Using LDA in VASP, we calculated the effective hole mass and mean nearest-neighbour distance of 8 crystals of three elements, and the results are listed below.

| crystal | structure | hole mass (mₑ) | mean nearest-neighbour distance (Å) |
|---|---|---|---|
| HfSiO4 | I4_1/amd | 2.275 | 1.7006 |
| B2SeC | I-42d | 0.352 | 1.7575 |
| TiSiO4 | Cmmm | 1.738 | 1.8131 |
| Si5GeC6 | P3m1 | 0.613 | 1.8849 |
| Sr3Te2O9 | R-3c | 1.349 | 2.0749 |
| AlBAs2 | P-4m2 | 0.223 | 2.2017 |
| Be4CdTe5 | I-4m2 | 0.307 | 2.4576 |
| SrSnS2 | P2_1/c | 0.216 | 2.6749 |

In most cases, the crystals with a larger effective hole mass show a smaller mean nearest-neighbour distance. Exceptions exist. For Sr3Te2O9, the effective hole mass is 1.349 mₑ and the mean nearest-neighbour distance 2.0749 Å, for B2SeC they are 0.352 mₑ and 1.7575 Å, so the effective hole mass of Sr3Te2O9 is larger while its mean nearest-neighbour distance is larger. The table spans mean nearest-neighbour distance values from 1.7006 Å for HfSiO4 up to 2.6749 Å for SrSnS2.